## Calculated net spin moment per atom and density of states near the Fermi level for films with (010) faces

We calculated the net spin moment per atom and density of states near the Fermi level of 8 films with (010) faces with LDA, using FLEUR MaX-R8.1. The results are collected in the table. The crystal structures had been relaxed with PBE before these calculations.

\begin{tabular}{lrrrr}
\hline
crystal & crystal structure & film & net moment per atom (μB) & DOS within 0.2 eV of the Fermi level (states/eV per atom) \\
\hline
Co2Rh(010) & Immm & 9.0 Å & 1.4 & 1.8 \\
Ti2Fe3Co5(010) & – & 10 Å, Ti at the surface & 1.2 & 1.1 \\
FeCo(010) & – & 10 Å, Fe at the surface & 2.2 & 1.1 \\
Mn2Fe3Co5(010) & – & 10 Å, Mn at the surface & 2.2 & 1.2 \\
TiMoSi2(010) & – & 8 Å, Mo at the surface & 0.0 & 0.8 \\
Fe5Ni(010) & Cmmm & 18.1 Å & 2.2 & 1.3 \\
Fe3Co5W2(010) & – & 10 Å, W at the surface & 1.2 & 1.4 \\
FeNi(010) & P4/mmm & 7.2 Å & 1.7 & 1.4 \\
\hline
\end{tabular}

Across the table, the net spin moment per atom gave no clear indication of the density of states near the Fermi level.